The table collects calculated band gaps for 8 crystals of space group I-4. The method was LDA, and the program SIESTA. Before these calculations, the structures were relaxed with PBEsol. The mean atomic mass is not a result of the calculations. It follows directly from the chemical formula.

| crystal | mean atomic mass (u) | band gap (eV) |
|---|---|---|
| Al2HgTe4 | 109.28 | 1.3 |
| HfSnSe4 | 102.18 | 0.8 |
| ZrZnCuAgSe4 | 80.49 | 0.9 |
| HfSnS4 | 70.91 | 1.3 |
| Al2CdS4 | 42.09 | 2.8 |
| LiMnPO4 | 22.41 | 2.2 |
| KLi3H8N4 | 7.75 | 2.1 |
| LiH2N | 5.74 | 3.1 |

Of all the crystals listed, LiH2N has the largest band gap (3.1 eV) and HfSnSe4 the smallest (0.8 eV). There is a tendency for band gap and mean atomic mass to run in opposite directions: a larger band gap generally comes with a lower mean atomic mass. Not every pair fits, however. For Al2CdS4 and KLi3H8N4 the band gap is 2.8 eV and 2.1 eV, and the mean atomic mass is 42.09 u and 7.75 u, so the larger band gap here goes with the higher mean atomic mass. The 3 crystals that contain lithium have a mean band gap of 2.5 eV, the others one of 1.4 eV.